### Data set of formation energy, elastic constant C11 and longitudinal speed of sound for crystals that contain indium

The formation energy, elastic constant C11 and longitudinal speed of sound given here for 12 crystals that contain indium were obtained by calculation, using PET-MAD-S 1.6+D3(BJ) as implemented in UPET.

```
crystal     structure  formation energy (eV/atom)  C11 (GPa)  longitudinal speed of sound (km/s)
AgInTe2         I-42d                     -0.3404         50                               3.081
GaIn5Sb6        P-4m2                     -0.1990         80                               3.644
Ga2InSb3         P3m1                     -0.1809         85                               3.827
Ga3InSb4         P3m1                     -0.1857         87                               3.874
In5SbAs4        I-4m2                     -0.3240         91                               3.890
In7Sb4P3          R3m                     -0.2156         85                               3.895
In2SbP            R3m                     -0.2273         89                               3.993
In2SbP          P-4m2                     -0.2308         92                               4.017
In3CuP2Te2      P-4m2                     -0.3396         96                               4.054
GaInAsN          P3m1                     -0.1678        144                               4.915
YIn2N3          P-3m1                     -0.7194        332                               6.329
Ga3In2N5        I-4m2                     -0.4480        310                               6.524
```

As a general tendency, the longitudinal speed of sound is higher where the elastic constant C11 is higher. Compare Ga3InSb4 with In7Sb4P3. Although Ga3InSb4 has the higher elastic constant C11 (87 GPa, against 85 GPa for In7Sb4P3), its longitudinal speed of sound of 3.874 km/s is lower than the 3.895 km/s of In7Sb4P3. YIn2N3 has the highest elastic constant C11 in this set, 332 GPa, while AgInTe2 has the lowest, 50 GPa.